# The substitution energy and distance to the site's neighbours of selected point defects in crystals that contain iodine, as calculated

The table below collects the substitution energy and distance to the site's neighbours for 7 point defects in crystals that contain iodine. Every value comes from a PET-OMat-S calculation carried out in UPET 0.3.1.

| crystal | crystal structure | defect | substitution energy (eV) | mean distance to neighbours (Å) |
|---|---|---|---|---|
| GdBi2IO4 | P4/mmm | Y-doped, cell of 32 atoms | -0.2 | 2.41 |
| Cs2IBr | I4/mmm | Se-doped, −0.8% biaxial strain in the (001) plane, cell of 32 atoms | 2.5 | 3.80 |
| YCI | – | Sc-doped, sheet, cell of 24 atoms | 0.5 | 2.51 |
| Cs2ZrI6 | Fm-3m | Sb-doped, cell of 36 atoms | 3.4 | 3.02 |
| CsRb3ICl3 | Pm-3m | Te-doped, cell of 32 atoms | 2.2 | 3.46 |
| CdI2 | – | Ga-doped, sheet, cell of 36 atoms | 1.0 | 3.05 |
| ZnI2 | – | Br-doped, sheet, cell of 36 atoms | -0.4 | 2.48 |

Looking at the substitution energy and the distance to the site's neighbours side by side, the two tend to increase together: a higher substitution energy mostly comes with a larger distance to the site's neighbours. An example that runs the other way is Sb-doped Cs2ZrI6, whose substitution energy of 3.4 eV is higher than the 2.2 eV of Te-doped CsRb3ICl3, while its distance to the site's neighbours, 3.02 Å, is smaller than the 3.46 Å found for Te-doped CsRb3ICl3.

For the 3 crystals that contain caesium, the mean substitution energy comes to 2.7 eV, against 0.2 eV for the other entries. Among the crystals listed, the highest substitution energy belongs to Sb-doped Cs2ZrI6 (3.4 eV) and the lowest substitution energy to Br-doped ZnI2 (-0.4 eV). Defect energies in this data set are for neutral defects, with atoms exchanged with the pure elements.